The table below covers 11 crystals that contain silicon. Its columns give the density and volume per atom. None of these values was measured. They come from CHGNet 0.3.0 calculations in the chgnet package. The mean atomic mass is not a calculated result. It follows from the formula.

| crystal | density (g/cm³) | mean atomic mass (u) | volume per atom (Å³) |
|---|---|---|---|
| Ni3RuSi4 (Pm) | 6.42 | 48.69 | 12.600 |
| ZnSiN2 (Pna2_1) | 4.77 | 30.37 | 10.564 |
| Al2Fe3Si3 (P-1) | 5.15 | 38.22 | 12.332 |
| SiGe (Pnma) | 3.79 | 50.36 | 22.057 |
| Ti4Ni3PtSi4 (Pm) | 6.81 | 56.25 | 13.712 |
| PrCo2Si2 (I4/mmm) | 6.65 | 62.99 | 15.738 |
| SiPbN2F2 (Cmmm) | 6.73 | 50.22 | 12.387 |
| HfSi2 (Fddd) | 7.89 | 78.22 | 16.469 |
| Ta2NbSi6 (C222) | 7.80 | 69.26 | 14.743 |
| Hf3Si2 (P4/mbm) | 10.86 | 118.33 | 18.093 |
| Zn2SiSnO6 (R3) | 6.06 | 37.35 | 10.237 |

Of all crystals here, SiGe has the largest volume per atom: 22.057 Å³. Zn2SiSnO6 has the smallest volume per atom: 10.237 Å³. Crystals with a larger volume per atom tend to have a higher mean atomic mass as well. The tendency does not always hold. For SiGe the volume per atom is 22.057 Å³, for Ta2NbSi6 it is 14.743 Å³. The mean atomic mass of SiGe is 50.36 u, which is lower than the 69.26 u of Ta2NbSi6.